**Calculated densities of states near the Fermi level for a set of crystals that contain titanium**

Here we give the densities of states near the Fermi level for 14 crystals that contain titanium. These are calculated values, obtained with r2SCAN in VASP. The crystal structures used here had been relaxed beforehand with PBE. The mean atomic mass column needs no calculation, since it is fixed by the formula of each crystal.

```
crystal              DOS within 0.2 eV of the Fermi level (states/eV per atom)  mean atomic mass (u)
TiTaWC3 (I4mm)                                                           0.304                  74.8
Ti6Si2B (P-62m)                                                          0.578                  39.4
CaTiTeO2 (P3m1)                                                          0.184                  49.5
TiFeH2 (Cmmm)                                                            0.561                  26.4
Ti2CN (P-3m1)                                                            0.371                  30.4
Ti3Co3Si2Ge (P-62m)                                                      0.708                  49.9
Ti5CN4 (Immm)                                                            0.375                  30.7
HfTiSi2 (P2_1/m)                                                         0.254                  70.6
Ti2NiPt3Si2 (Pm)                                                         0.623                  99.5
TiTaSiGe (Pmm2)                                                          0.438                  82.4
ZrTi3N4 (R-3m)                                                           0.397                  36.4
HfTi3TaN5 (R3m)                                                          0.390                  57.3
TiNbCN (P4/mmm)                                                          0.361                  41.7
ZrTi2PbO6 (R32)                                                          0.338                  49.0
```

The density of states near the Fermi level and the mean atomic mass appear to vary independently here.